For 15 phosphorus-doped crystals, we calculated the substitution energy and maximum gap near the Fermi level with PBEsol, using VASP. The results are collected in the table.

| crystal | crystal structure | defect | substitution energy (eV) | max. gap near the Fermi level (eV) |
|---|---|---|---|---|
| Si2N2O | Cmc2_1 | P-doped, cell of 30 atoms | 6.604 | 3.2 |
| ZnGeO3 | Pnma | P-doped, cell of 40 atoms | 6.247 | 0.3 |
| LaScTa2O8 | Cm | P-doped, cell of 24 atoms | 6.056 | 1.4 |
| In2CdO4 | spinel | P-doped, cell of 28 atoms | 4.938 | 0.2 |
| GaAlN2 | Cm | P-doped, cell of 24 atoms | 3.150 | 1.6 |
| MgZnSe2 | P3m1 | P-doped, −0.8% biaxial strain in the (0001) plane, cell of 36 atoms | 2.280 | 1.6 |
| Zn3SeS2 | C222_1 | P-doped, cell of 24 atoms | 2.129 | 1.4 |
| Cd3SeS2 | Cm | P-doped, cell of 36 atoms | 2.111 | 0.7 |
| KS | P-62m | P-doped, cell of 36 atoms | 1.919 | 0.8 |
| ZnCdSe2 | P6_3mc | P-doped, −1.5% biaxial strain in the (0001) plane, cell of 32 atoms | 1.732 | 0.6 |
| MnS | R-3m | P-doped, cell of 28 atoms | 1.296 | 0.2 |
| GaInN2 | P3m1 | P-doped, cell of 36 atoms | 0.961 | 0.2 |
| Ga2InN3 | R3 | P-doped, cell of 24 atoms | 0.901 | 0.8 |
| Al2In3As5 | Cm | P-doped, cell of 30 atoms | -0.091 | 0.5 |
| LuAsO4 | I4_1/amd | P-doped, cell of 48 atoms | -4.006 | 3.8 |

The maximum gap near the Fermi level and the substitution energy vary here without any evident relation to each other. In these calculations the defects are neutral, and the energies assume that atoms are exchanged with the pure elements.